We calculate the band gaps of 11 crystals that contain bromine with LDA (VWN), using FLEUR MaX-R8.1, and collect the results in the table below. The crystal structures were relaxed with r2SCAN before these calculations. The column with the mean atomic mass follows from the formula and does not depend on the calculations.

```
crystal                     mean atomic mass (u)  band gap (eV)
NaAgBr2 (P3m1)                              72.7          1.449
NbGaBr6 (R-3)                               80.3          0.652
RbBr (CsCl type)                            82.7          3.674
CsGeBr3 (cubic perovskite)                  89.1          0.576
LaBr3 (P6_3/m)                              94.7          2.934
KHgBr3 (cubic perovskite)                   95.9          0.000
CsCdBr3 (cubic perovskite)                  97.0          0.475
CsPbBrCl2 (P4/mmm)                          98.2          1.592
Cs3SbBr6 (Fm-3m)                           100.0          2.730
CsPbBr3 (cubic perovskite)                 116.0          1.527
TlHgBr3 (cubic perovskite)                 128.9          0.000
```

If you sort by mean atomic mass, the band gaps come out with no clear pattern. LaBr3 and KHgBr3 have nearly the same mean atomic mass (94.7 u and 95.9 u) but clearly different band gaps: 2.934 eV and 0.000 eV.

Band gaps from LDA (VWN) usually come out smaller than measured ones.